Tantalum-doped crystals: substitution energy, density of states near the Fermi level and change in volume per atom

Table contents: substitution energy, density of states near the Fermi level and change in volume per atom of 10 tantalum-doped crystals, from r2SCAN+D3(BJ) calculations performed with VASP.

| crystal | crystal structure | defect | substitution energy (eV) | DOS within 0.4 eV of the Fermi level (states/eV per atom) | change in volume (%) |
|---|---|---|---|---|---|
| Zr2HfTe2Se2S2 | C2 | Ta-doped, cell of 27 atoms | 2.33 | 0.25 | -1.897 |
| HfTe2 | CdI2 type | Ta-doped, cell of 27 atoms | 2.09 | 0.28 | -1.792 |
| Zr2TiSe6 | C2/m | Ta-doped, cell of 27 atoms | 2.06 | 0.31 | -1.771 |
| ZrTe2 | CdI2 type | Ta-doped, cell of 27 atoms | 2.24 | 0.33 | -1.564 |
| HfNbSnS6 | P3m1 | Ta-doped, cell of 36 atoms | 2.14 | 0.30 | -1.357 |
| ZrPt2Se6 | P-3m1 | Ta-doped, cell of 36 atoms | 2.19 | 0.18 | -0.389 |
| NbTe2 | C2/m | Ta-doped, cell of 27 atoms | 0.40 | 0.39 | 0.064 |
| TiTe2 | CdI2 type | Ta-doped, cell of 27 atoms | 1.33 | 0.48 | 0.293 |
| NbReW2S8 | Pmm2 | Ta-doped, cell of 24 atoms | -0.81 | 0.35 | 1.408 |
| VS2 | P6_3/mmc | Ta-doped, cell of 24 atoms | -0.47 | 0.23 | 2.110 |

Crystals with a higher substitution energy tend to have a smaller change in volume per atom. For Ta-doped ZrPt2Se6 and Ta-doped Zr2TiSe6 the trend does not hold: Ta-doped ZrPt2Se6 has the higher substitution energy (2.19 eV, 2.06 eV for Ta-doped Zr2TiSe6), and its change in volume per atom of -0.389 % is larger than the -1.771 % of Ta-doped Zr2TiSe6. The 3 crystals that contain hafnium have a mean change in volume per atom of -1.682 %, against 0.022 % for the remainder.